**Computed values of Young's modulus and volume per atom for crystals of space group Cmmm that contain tungsten**

This table records the Young's modulus and volume per atom calculated for 7 crystals of space group Cmmm that contain tungsten. UPET was used with PET-OMat-S throughout. The mean atomic mass in the table was not a result of the calculations but followed from the formula.

```
crystal     Young's modulus (GPa)  mean atomic mass (u)  volume per atom (Å³)
NbW3                       280.52                 161.1                16.621
NbWSi2Ge2                  301.66                  79.7                15.082
TiTa4Al18W                 211.31                  60.0                15.822
HfW                        120.49                 181.2                18.414
CrW                        318.97                 117.9                14.101
VW3                        290.92                 150.6                15.517
TaW3                       286.87                 183.1                16.601
```

The highest Young's modulus in the table, 318.97 GPa, was found for CrW. The lowest, 120.49 GPa, was found for HfW. Crystals with a larger volume per atom mostly had a lower Young's modulus. The tendency did not hold for NbW3 and TiTa4Al18W. NbW3 had a volume per atom of 16.621 Å³ and a Young's modulus of 280.52 GPa, while TiTa4Al18W had 15.822 Å³ and 211.31 GPa, so the larger volume per atom came with the higher Young's modulus. The Young's modulus showed no steady trend down the group in the series VW3 290.92 GPa, NbW3 280.52 GPa, TaW3 286.87 GPa.